This table covers volume per atom and density for 13 crystals that contain zinc. The numbers come from calculations. They were run in VASP 6.6.1 with PBE. Measured volumes are usually a bit smaller than those from PBE. Measured densities are correspondingly a bit higher.

| crystal | structure | volume per atom (Å³) | density (g/cm³) |
|---|---|---|---|
| Mg2Zn3Se2S3 | R3m | 22.71 | 3.6 |
| ZnFeCo4S8 | F-43m | 15.60 | 4.7 |
| ZnAlInSe4 | I-4 | 26.47 | 4.7 |
| MnZnTe2 | Cm | 30.27 | 5.2 |
| ZnSnS2 | P4/mmm | 19.10 | 5.4 |
| Zn3CuO4 | Cm | 12.30 | 5.5 |
| ZnPbSe2 | P3m1 | 30.87 | 5.8 |
| Zn2SnO3 | Cmc2_1 | 14.21 | 5.8 |
| MgZnCd2Sn4O12 | R3 | 12.65 | 6.4 |
| MnZnTe2 | C2/m | 23.97 | 6.5 |
| TiZnBi2 | P3m1 | 30.92 | 7.1 |
| Zr2ZnInNi | Cmmm | 18.45 | 7.6 |
| ZnBi2O6 | Pmn2_1 | 14.05 | 7.6 |

- Among these crystals, TiZnBi2 has the largest volume per atom. Zn3CuO4 has the smallest one.
- In this set, the density does not follow the volume per atom in any clear way.
- The density follows from two numbers. One is the mean atomic mass, in u. The other is the volume per atom, in Å³. Their ratio, times 1.6605, is the density in g/cm³.
- Split the table into two groups. The 4 crystals that contain oxygen have a mean volume per atom of 13.30 Å³. The rest average 24.26 Å³.